# Comparing effective hole mass, volume per atom and formation energy in crystals that contain germanium

Here we look at 8 crystals that contain germanium. For each one, the table gives the effective hole mass, volume per atom and formation energy, calculated with PBE using GPAW 26.7.0.

```
crystal           hole mass (mₑ)  volume per atom (Å³)  formation energy (eV/atom)
Hf3Ge3N8 (C2)                0.9                  12.8                      −0.640
Mg2Ge2As3P (C2)              0.2                  24.8                      −0.287
CdGe2SnO7 (C2)               2.6                  13.4                      −1.519
MgZnGeO3 (P3m1)              2.0                  13.6                      −1.524
Mg2ZnGeO4 (P2/m)             1.3                  10.8                      −1.750
CaGaGeH (P3m1)               0.1                  18.1                      −0.413
KNaGeAs2 (Ima2)              1.4                  29.2                      −0.332
Ge3TeSeS (P3m1)              0.3                  24.0                      −0.170
```

Comparing any two crystals in the table, the one with the higher formation energy will usually have the larger volume per atom too. This is a general pattern rather than a rule without exceptions. Hf3Ge3N8 does not follow this pattern. Its formation energy of −0.640 eV/atom is higher than the −1.524 eV/atom of MgZnGeO3, yet its volume per atom, 12.8 Å³, is smaller than that of MgZnGeO3 (13.6 Å³). The crystal with the highest formation energy is Ge3TeSeS (−0.170 eV/atom), and the one with the lowest formation energy is Mg2ZnGeO4 (−1.750 eV/atom).